Calculated work function and density of states near the Fermi level of films with (101) faces

Listed below are the work function and density of states near the Fermi level of 6 films with (101) faces, each of them calculated at the WC level with SIESTA. Before these calculations were carried out, the crystal structures had been relaxed with a different method, r2SCAN.

| crystal | crystal structure | film | work function (eV) | DOS within 0.2 eV of the Fermi level (states/eV per atom) |
|---|---|---|---|---|
| Nb8Ru(101) | I4/mmm | 9.2 Å | 3.26 | 1.03 |
| BaRh2As2(101) | I4/mmm | 7.7 Å | 3.40 | 0.31 |
| Sc3AlCu2(101) | P4/mmm | 9.2 Å | 2.98 | 1.18 |
| VO2(101) | rutile | 4.8 Å | 5.06 | 0.23 |
| Zr2Fe(101) | I4/mcm | 8.3 Å | 3.20 | 1.28 |
| Zr2Rh(101) | I4/mcm | 10.5 Å | 3.23 | 1.28 |

Broadly speaking, the density of states near the Fermi level falls as the work function rises in this set, so that crystals with a larger work function mostly show a lower density of states near the Fermi level. Zr2Rh(101) runs against this tendency: its work function of 3.23 eV is larger than that of Sc3AlCu2(101) (2.98 eV), yet its density of states near the Fermi level, 1.28 states/eV per atom, is higher than the 1.18 states/eV per atom found for Sc3AlCu2(101).